Comparison of point defects in crystals that contain oxygen by gap between filled and empty levels and outward shift of the neighbours

Listed are 7 point defects in crystals that contain oxygen together with their gap between filled and empty levels and outward shift of the neighbours. The numbers come from calculations with r2SCAN+rVV10, run in VASP.

| crystal | crystal structure | defect | gap between filled and empty levels (eV) | mean outward shift of neighbours (Å) |
|---|---|---|---|---|
| CrClO | Pmmn | O vacancy, cell of 23 atoms | 0.9 | −0.01 |
| NiH2O2 | P-3m1 | H vacancy, cell of 44 atoms | 0.0 | 0.05 |
| GeO | P4/nmm | Ge vacancy, cell of 31 atoms | 0.0 | 0.17 |
| MgO | rock salt | O vacancy, cell of 31 atoms | 3.8 | 0.01 |
| CdH2O2 | P-3m1 | Cd vacancy, cell of 29 atoms | 0.0 | 0.22 |
| Hf2SiSnO8 | I-4m2 | Sn-on-Hf antisite (8-fold site), cell of 24 atoms | 3.4 | 0.01 |
| GeSnO2 | P4/nmm | Ge vacancy, cell of 31 atoms | 0.0 | 0.23 |

As a rough rule in this set, the larger the outward shift of the neighbours, the smaller the gap between filled and empty levels, with some pairs breaking the pattern. The O vacancy in MgO runs against this trend. Its outward shift of the neighbours is larger than that of the O vacancy in CrClO (0.01 Å against −0.01 Å), yet its gap between filled and empty levels is larger (3.8 eV against 0.9 eV). Of all entries, the Ge vacancy in GeSnO2 has the largest outward shift of the neighbours (0.23 Å) and the O vacancy in CrClO has the smallest outward shift of the neighbours (−0.01 Å).